Table: maximum gap near the Fermi level and maximum atomic spin moment for point defects in crystals that contain magnesium

This table lists the maximum gap near the Fermi level and maximum atomic spin moment of 14 point defects in crystals that contain magnesium. All values were calculated with PBE in SIESTA. Before these calculations, each structure was relaxed with r2SCAN.

| crystal | crystal structure | defect | max. gap near the Fermi level (eV) | max. spin moment of an atom (μB) |
|---|---|---|---|---|
| Mg2HfGeO6 | R3 | Bi-doped, cell of 40 atoms | 2.24 | 0.19 |
| Mg3Zn5O8 | Cm | Ag-doped, cell of 32 atoms | 1.10 | 0.31 |
| MgZnGe4O10 | Amm2 | Zn-on-Ge antisite (site 2 of 2), cell of 48 atoms | 1.98 | 0.36 |
| Mg3ZnO4 | P3m1 | Au-doped, cell of 32 atoms | 1.18 | 0.36 |
| MgSiO3 | R3c | F-doped, cell of 40 atoms | 3.46 | 0.45 |
| MgZnO2 | P-6m2 | 6.25% N | 0.87 | 0.47 |
| Mg2Sn3O8 | P6_3mc | Au-doped, cell of 26 atoms | 0.78 | 0.53 |
| MgS | P6_3mc | Mg vacancy (site 3 of 4), cell of 63 atoms | 2.65 | 0.55 |
| Mg2Cd2Te3Se | C2 | Bi-doped, cell of 32 atoms | 0.78 | 0.56 |
| MgZn3O4 | P3m1 | 16.7% Ag | 0.35 | 0.57 |
| MgZn2O3 | R3 | Cu-doped, cell of 24 atoms | 0.94 | 0.59 |
| MgO | wurtzite | 2.78% N | 2.03 | 0.68 |
| Mg2SiGeN4 | I-4 | Si vacancy, cell of 39 atoms | 2.13 | 0.73 |
| MgAl2H8 | – | Al vacancy, sheet, cell of 43 atoms | 1.62 | 0.91 |

Start with the extremes. F-doped MgSiO3 has the largest maximum gap near the Fermi level in the table, at 3.46 eV. MgZn3O4 with 16.7% Ag has the smallest, at 0.35 eV. Now compare maximum gap near the Fermi level and maximum atomic spin moment. In this table there is no clear relation between them. Split the table in two. The 6 crystals that contain zinc have a mean maximum gap near the Fermi level of 1.07 eV. The others have a mean of 1.96 eV.